Sheets that contain sulfur, with calculated layer spacing, effective hole mass, band gap and energy above the bulk

This entry gives layer spacing, effective hole mass, band gap and energy above the bulk for 8 sheets that contain sulfur. The values come from PBE+D3(BJ) calculations in GPAW.

```
crystal        form  layer spacing (Å)  hole mass (mₑ)  band gap (eV)  energy above the bulk (J/m²)
ZnPS3      3 layers             6.3967            0.47          2.093                          0.33
Mo2TeSe2S  2 layers             6.8189            1.44          1.185                          0.53
GeS2       3 layers             5.4533            0.70          1.166                          0.32
WMoSe3S    2 layers             6.3044            1.23          1.086                          0.59
WS2        4 layers             6.0583            0.64          1.021                          0.58
AlInS3     3 layers             8.9295            0.51          0.997                          0.32
SiPbCS     2 layers             7.8858            0.46          0.378                          0.24
PtS2       4 layers             4.7193            9.19          0.376                          0.62
```

The energy above the bulk follows the effective hole mass in most cases. A larger effective hole mass tends to mean a higher energy above the bulk. Compare GeS2 with ZnPS3. GeS2 has the larger effective hole mass (0.70 mₑ against 0.47 mₑ), but its energy above the bulk is lower (0.32 J/m² against 0.33 J/m²).